# Lattice parameter a, formation energy and density of crystals of space group I4mm that contain bromine

This entry collects 8 crystals of space group I4mm that contain bromine. For each one I list the lattice parameter a, formation energy and density, calculated in the unnamed plane-wave code at the PBEsol level.

```json
[
  {"crystal": "K2SiI5Br", "a (Å)": 7.873, "formation energy (eV/atom)": -1.015, "density (g/cm³)": 4.13},
  {"crystal": "Rb2SiI5Br", "a (Å)": 7.891, "formation energy (eV/atom)": -1.055, "density (g/cm³)": 4.47},
  {"crystal": "Ac4Br3ClO4", "a (Å)": 6.007, "formation energy (eV/atom)": -3.137, "density (g/cm³)": 7.81},
  {"crystal": "Ba4I2BrClF4", "a (Å)": 6.297, "formation energy (eV/atom)": -3.137, "density (g/cm³)": 5.22},
  {"crystal": "Cs2InAgBrCl5", "a (Å)": 7.363, "formation energy (eV/atom)": -1.424, "density (g/cm³)": 4.31},
  {"crystal": "Cs2GePbIBr5", "a (Å)": 8.018, "formation energy (eV/atom)": -1.289, "density (g/cm³)": 4.72},
  {"crystal": "Cs2InAgBr5Cl", "a (Å)": 7.712, "formation energy (eV/atom)": -1.317, "density (g/cm³)": 4.83},
  {"crystal": "Na2SiI5Br", "a (Å)": 7.853, "formation energy (eV/atom)": -0.837, "density (g/cm³)": 3.82}
]
```

- The lattice parameter a of Cs2GePbIBr5, 8.018 Å, is the largest lattice parameter a here, while that of Ac4Br3ClO4, 6.007 Å, is the smallest lattice parameter a.
- As a rough rule, a higher formation energy comes with a larger lattice parameter a in these crystals.
- I note Na2SiI5Br as an exception. Against Cs2GePbIBr5, it has the higher formation energy (-0.837 eV/atom against -1.289 eV/atom), while its lattice parameter a is smaller (7.853 Å against 8.018 Å).
- Taking only the 4 crystals that contain chlorine, I get a mean lattice parameter a of 6.845 Å. The others give 7.909 Å.
- Replacing one element by the next in its group, Na2SiI5Br 7.853 Å, K2SiI5Br 7.873 Å, Rb2SiI5Br 7.891 Å, raises the lattice parameter a each time.

These calculations don't tell me whether all of these crystals can actually be made. Some exist only on paper.